The band gaps of the 10 crystals of space group P3m1 in the following table are calculated values, obtained with G0W0@PBE as implemented in VASP 6.6.1. Before these calculations, all structures were relaxed with rev-vdW-DF2. The column of mean atomic masses is taken from the formulas and does not come from the calculations.

| crystal | mean atomic mass (u) | band gap (eV) |
|---|---|---|
| InGe2BiS5 | 70 | 0.96 |
| ScGe2SbTe5 | 106 | 0.56 |
| B2SeC | 28 | 1.41 |
| ScGe2SbS5 | 52 | 0.99 |
| GaGe2BiS5 | 65 | 0.66 |
| B2CS | 16 | 2.34 |
| ScGe2SbSe5 | 79 | 0.89 |
| Ge2BiSbTe5 | 124 | 0.53 |
| GeBi3SbTe7 | 143 | 0.52 |
| Ge2BiSbS5 | 71 | 0.65 |

The band gap is largest for B2CS, at 2.34 eV, and smallest for GeBi3SbTe7, at 0.52 eV. There is a general tendency for the band gap to be smaller in crystals whose mean atomic mass is higher. This is not without exceptions. InGe2BiS5, whose mean atomic mass of 70 u is higher than that of GaGe2BiS5 (65 u), has a band gap of 0.96 eV, which is larger than the 0.66 eV of GaGe2BiS5. In the series ScGe2SbS5 0.99 eV, ScGe2SbSe5 0.89 eV, ScGe2SbTe5 0.56 eV, each step down the group brings a decrease in the band gap. A mean band gap of 0.69 eV is found for the 6 crystals that contain antimony, against 1.34 eV for all other entries. Some of the crystals considered here exist only on paper, and calculations of this kind cannot tell whether all of them can be made.